The table below lists the ionisation energy and band gap of 14 films that contain phosphorus, all calculated with PBEsol in VASP. For the crystal structures, a relaxation with another method, PBE, was done first.

\begin{tabular}{lrrrr}
\hline
crystal & crystal structure & film & ionisation energy (eV) & band gap (eV) \\
\hline
AlInP2(11-20) & R3m & 8.1 Å & 5.546 & 1.4 \\
Al2Ga3P5(100) & I-4m2 & 7.8 Å & 5.524 & 1.2 \\
Ga2AsP(11-20) & P3m1 & 5.9 Å & 5.476 & 0.9 \\
LiP5(100) & Pna2\_1 & 10.5 Å & 4.492 & 0.6 \\
Al2PN(11-20) & P3m1 & 15.7 Å & 4.938 & 0.5 \\
Al3B2P5(100) & Imm2 & 7.2 Å & 5.509 & 0.9 \\
K3P(0001) & P6\_3/mmc & 5.1 Å & 2.095 & 0.3 \\
Si2P2O(010) & Cmc2\_1 & 12.7 Å & 5.247 & 1.0 \\
ScPO4(100) & I-4 & 14.3 Å & 6.856 & 2.8 \\
Al3AsP2(100) & I-4m2 & 9.9 Å & 5.526 & 0.8 \\
AlBPN(11-20) & P3m1 & 7.9 Å & 5.237 & 1.7 \\
BP(11-20) & R-3m & 9.7 Å & 5.312 & 0.3 \\
GaIn2As2P(11-20) & P3m1 & 8.4 Å & 5.085 & 1.0 \\
AlIn4P5(11-20) & R3m & 4.1 Å & 5.564 & 1.9 \\
\hline
\end{tabular}

On the whole, the ionisation energy goes up with the band gap: where the band gap is larger, the ionisation energy is mostly higher too. An example that does not fit is AlBPN(11-20), whose band gap of 1.7 eV is larger than the 0.8 eV of Al3AsP2(100), while its ionisation energy, at 5.237 eV, is lower than the 5.526 eV of Al3AsP2(100).